What follows is a table of 10 crystals that contain sulfur. For each, the minimum optical phonon frequency, Young's modulus and bulk modulus come from calculations with PET-OMat-S+D3(BJ), carried out in UPET.

```
crystal	structure	min. optical phonon at Γ (cm⁻¹)	Young's modulus (GPa)	bulk modulus (GPa)
BiSb3Te4S2	R3m	14	39	36
Ga2Tl2Se3S	P3m1	17	38	28
Mo4Te2Se3S3	P3m1	18	83	55
Zr3HfSe7S	P3m1	20	69	41
VReMo2S8	Imm2	30	93	56
ZnCd6S7	I-4m2	33	49	61
HfSn2Se5S	Cm	33	48	36
Bi2TeS2	R-3m	46	49	38
ZnCd3SeS3	R3m	47	52	60
Ca6SeS5	P-62m	124	93	58
```

As a rule of thumb, the bulk modulus follows the Young's modulus here. A crystal whose Young's modulus is higher mostly has a bulk modulus that is higher. One exception is Mo4Te2Se3S3. Its Young's modulus of 83 GPa is higher than the 49 GPa of ZnCd6S7, but its bulk modulus, at 55 GPa, is lower than that of ZnCd6S7, at 61 GPa.